We ran PBEsol calculations in the unnamed plane-wave code for 7 silver-doped crystals and report their distance to the site's neighbours, substitution energy and change in volume per atom in the following table.

| crystal | crystal structure | defect | mean distance to neighbours (Å) | substitution energy (eV) | change in volume (%) |
|---|---|---|---|---|---|
| LaIrSi3 | I4mm | Ag-doped, cell of 25 atoms | 2.508 | 2.53 | 1.139 |
| ZnMoO4 | P2/c | Ag-doped, cell of 24 atoms | 2.203 | 3.45 | 3.329 |
| CoPtSi2 | Pmn2_1 | Ag-doped, cell of 32 atoms | 2.595 | 2.47 | 0.414 |
| ZnHg2Te3 | C2 | Ag-doped, cell of 24 atoms | 2.701 | 0.43 | -1.778 |
| InPd | CsCl type | Ag-doped, cell of 32 atoms | 2.870 | 0.30 | -0.705 |
| Cu3Pt | Cu3Au type | Ag-doped, cell of 32 atoms | 2.611 | 0.63 | 0.372 |
| ZnSnAs2 | I-42d | Ag-doped, cell of 32 atoms | 2.515 | 1.09 | 0.574 |

The largest change in volume per atom belongs to Ag-doped ZnMoO4, at 3.329 %. The smallest belongs to Ag-doped ZnHg2Te3, at -1.778 %. As a rule, the change in volume per atom tends to be smaller where the distance to the site's neighbours is larger. Against the tendency, the change in volume per atom of Ag-doped InPd is larger than that of Ag-doped ZnHg2Te3 (-0.705 % against -1.778 %), even though Ag-doped InPd has the larger distance to the site's neighbours (2.870 Å against 2.701 Å). The defect energies are given for neutral defects, with atoms exchanged with the pure elements.